**Crystals that contain gallium: bulk modulus and volume per atom**

The table lists the bulk modulus and volume per atom of 19 crystals that contain gallium, calculated with PBEsol in Quantum ESPRESSO 7.5.

| crystal | structure | bulk modulus (GPa) | volume per atom (Å³) |
|---|---|---|---|
| Al2GaBi2P | Imm2 | 52 | 27.48 |
| GaIn2As2P | P3m1 | 62 | 25.42 |
| GaInAs2 | I-42d | 62 | 25.29 |
| GaIn2P3 | P3m1 | 71 | 23.64 |
| AlGa2InAsP3 | Pm | 76 | 22.06 |
| SrGa4 | Fmmm | 57 | 20.56 |
| GaBSbP | P3m1 | 92 | 18.93 |
| GaInBP3 | P3m1 | 87 | 18.75 |
| Sc3Al3Ga2Pt | P-62m | 110 | 17.31 |
| GaBP2 | P-4m2 | 117 | 15.45 |
| Ga2PN | P-4m2 | 120 | 15.36 |
| SrGa2H2 | P-3m1 | 51 | 14.99 |
| Ga3NiRu2 | P-3m1 | 212 | 12.88 |
| GaIn3N4 | Pm-3m | 186 | 11.85 |
| GaIn2N3 | I4/mmm | 186 | 11.66 |
| ScGa2InO6 | P3m1 | 179 | 11.51 |
| Sc2GaN3 | Immm | 213 | 10.63 |
| ScGa3O6 | R3 | 207 | 10.14 |
| ScAlGaN3 | I4mm | 223 | 9.73 |

The bulk modulus ranges from 51 GPa for SrGa2H2 to 223 GPa for ScAlGaN3. Crystals with a larger volume per atom mostly have a lower bulk modulus. AlGa2InAsP3 breaks this tendency: its volume per atom is larger than that of SrGa2H2 (22.06 Å³ against 14.99 Å³), yet its bulk modulus is higher (76 GPa against 51 GPa). For the 5 crystals that contain scandium, the mean bulk modulus is 186 GPa. For the rest it is 102 GPa.